## Elastic constant C12, elastic constant C44 and band gap computed for crystals that contain oxygen

I calculated the elastic constant C12, elastic constant C44 and band gap of 8 crystals that contain oxygen with PBEsol, using the unnamed code, and the values are collected in the table below.

```
crystal	C12 (GPa)	C44 (GPa)	band gap (eV)
SrNiO3 (P6_3mc)	51.87	3.7	1.126
CdO (P4_2/mnm)	80.58	14.1	0.000
CaHgSO (P6_3mc)	55.81	14.8	0.753
Y6O (P-31m)	35.22	29.8	0.000
Ba2TaInO6 (P4/mmm)	93.46	74.2	0.624
NbVCO (P3m1)	149.01	86.9	0.000
La2Zr2O7 (Fd-3m)	114.50	91.6	3.888
Ti2CO (R-3m)	146.64	152.1	0.000
```

In this table, band gap does not follow elastic constant C12 in any consistent direction.